**Crystals of space group Pm-3m: bulk modulus and volume per atom**

The table holds calculated bulk modulus and volume per atom for 13 crystals of space group Pm-3m. The method was PBEsol, and the program was Quantum ESPRESSO 7.5.

| crystal | bulk modulus (GPa) | volume per atom (Å³) |
|---|---|---|
| Rb4Br3Cl | 14.45 | 38.9 |
| K4H3F | 19.11 | 20.5 |
| K4IF3 | 19.22 | 27.8 |
| K3IO | 21.27 | 29.1 |
| Na4H3F | 29.50 | 13.4 |
| RbK3F4 | 32.74 | 19.5 |
| Li8Se3O | 40.57 | 14.9 |
| Sr3PbSe4 | 46.89 | 29.5 |
| Sr3CaO4 | 98.31 | 16.1 |
| Y3TiN4 | 190.38 | 13.1 |
| AlFe3H | 201.00 | 9.6 |
| Ti3InN4 | 260.06 | 10.2 |
| Ti3AlN4 | 287.05 | 9.1 |

Rb4Br3Cl has the largest volume per atom in the table, 38.9 Å³. The smallest volume per atom belongs to Ti3AlN4, with 9.1 Å³. Sort the crystals by bulk modulus. The volume per atom then mostly falls. So a higher bulk modulus tends to mean a smaller volume per atom. Compare Sr3PbSe4 and K4H3F. The bulk modulus is higher for Sr3PbSe4, 46.89 GPa against 19.11 GPa. Still, the volume per atom of Sr3PbSe4 is larger, 29.5 Å³ against 20.5 Å³. Sr3CaO4 and Na4H3F give a second exception. Sr3CaO4 has the higher bulk modulus, 98.31 GPa against 29.50 GPa. Yet its volume per atom is larger, at 16.1 Å³ against 13.4 Å³ for Na4H3F. On average, the volume per atom is 10.8 Å³ for the crystals that contain nitrogen, of which there are 3. It is 21.9 Å³ for the rest.